Using GPAW with PBEsol, I calculated the volume per atom and density of states near the Fermi level of 7 crystals of space group C2/m, and these are the values.

```
crystal  volume per atom (Å³)  DOS within 0.2 eV of the Fermi level (states/eV per atom)
TiAl6W                 15.124                                                        0.2
WMo2                   15.443                                                        0.5
TaW2Mo2                15.877                                                        0.4
Ta2WMo2                16.204                                                        0.5
ZnGa4Ni                16.234                                                        0.3
Ta3W4                  16.381                                                        0.5
BaSi2                  24.762                                                        0.4
```

At the top of the range in volume per atom is BaSi2 with 24.762 Å³, at the bottom TiAl6W with 15.124 Å³. I find no clear link between the density of states near the Fermi level and the volume per atom in this set.